# Static permittivity, electronic permittivity and volume per atom of crystals of three elements

I calculated the static permittivity, electronic permittivity and volume per atom of 6 crystals of three elements with PBE in VASP 6.6.1, and the table below lists the results.

\begin{tabular}{lrrr}
\hline
crystal & static relative permittivity & electronic relative permittivity & volume per atom (Å³) \\
\hline
Li2ZrN2 (P-3m1) & 39.77 & 7.639 & 10.23 \\
CaTiO3 (P4mm) & 21.26 & 4.816 & 12.75 \\
SiSb2O7 (P6\_3/m) & 10.46 & 3.771 & 15.17 \\
BaBrF (P4/nmm) & 10.25 & 3.205 & 26.05 \\
ScSbO4 (Cmmm) & 15.23 & 4.574 & 12.27 \\
Ti2SiO6 (C2) & 6.84 & 3.209 & 17.93 \\
\hline
\end{tabular}

Of all entries, BaBrF comes out with the largest volume per atom (26.05 Å³), while Li2ZrN2 has the smallest (10.23 Å³). Crystals with a larger volume per atom mostly have a lower electronic permittivity, though not without exceptions. Compare CaTiO3 with ScSbO4: the first has the larger volume per atom (12.75 Å³ against 12.27 Å³) and still the higher electronic permittivity (4.816 against 4.574).